This table gives the formation energy, density and mean nearest-neighbour distance of 15 crystals of space group Cmcm. The values are results of calculations with PBEsol in the unnamed plane-wave code.

```
crystal        formation energy (eV/atom)  density (g/cm³)  mean nearest-neighbour distance (Å)
ThZn4Co                             -0.16             9.13                                 2.54
CuSeO4                              -0.59             4.79                                 1.71
MgSnO3                              -2.03             5.84                                 2.07
VGa                                 -0.17             7.30                                 2.51
MgZnAg                               0.00             6.28                                 2.59
ZrAg                                -0.05             8.60                                 2.85
ZrCu                                -0.15             7.60                                 2.62
Ge3N2O3                             -0.90             5.68                                 1.91
Al4O5                               -2.61             3.36                                 1.82
Fe4O5                               -1.07             6.05                                 1.95
SrRuO3                              -1.85             6.65                                 2.09
Ta3Ru                               -0.23            16.28                                 2.76
ThCuAgS3                            -1.01             6.84                                 2.47
Cs2InAgBr3Cl3                       -1.35             4.54                                 2.82
CsCuBrCl2                           -1.12             4.28                                 2.67
```

Among these crystals, the formation energy of MgZnAg is highest, namely 0.00 eV/atom. That of Al4O5 is lowest, namely -2.61 eV/atom. A trend is visible. Crystals with a higher density mostly show a higher formation energy. Not every pair follows this. SrRuO3 has a density of 6.65 g/cm³, and CuSeO4 one of 4.79 g/cm³. The formation energy of SrRuO3 is lower, however, at -1.85 eV/atom compared with -0.59 eV/atom. The 6 crystals that contain oxygen have a mean formation energy of -1.51 eV/atom. For the others, the mean is -0.47 eV/atom. Calculations of this kind do not show whether all of these crystals can be made. Some of them exist only on paper.